Calculated minimum direct gap and mean nearest-neighbour distance of crystals of space group Pmmn that contain oxygen

Listed here are 8 crystals of space group Pmmn that contain oxygen together with their minimum direct gap and mean nearest-neighbour distance. The calculations used r2SCAN+rVV10 as implemented in the unnamed code.

| crystal | minimum direct gap (eV) | mean nearest-neighbour distance (Å) |
|---|---|---|
| CdCo2O4 | 1.22 | 1.9374 |
| MgCo2O4 | 1.47 | 1.9061 |
| CaCo2O4 | 1.77 | 1.9457 |
| V2O5 | 2.37 | 1.6867 |
| HfTiO4 | 2.70 | 1.9729 |
| Nb2O5 | 3.42 | 1.8558 |
| Ta2O5 | 3.47 | 1.9040 |
| ZrHfO4 | 4.77 | 2.0670 |

Across these crystals, knowing the minimum direct gap says little about the mean nearest-neighbour distance. Split by whether they contain cobalt, the crystals differ in mean minimum direct gap: 1.49 eV for those 3, 3.35 eV for the others.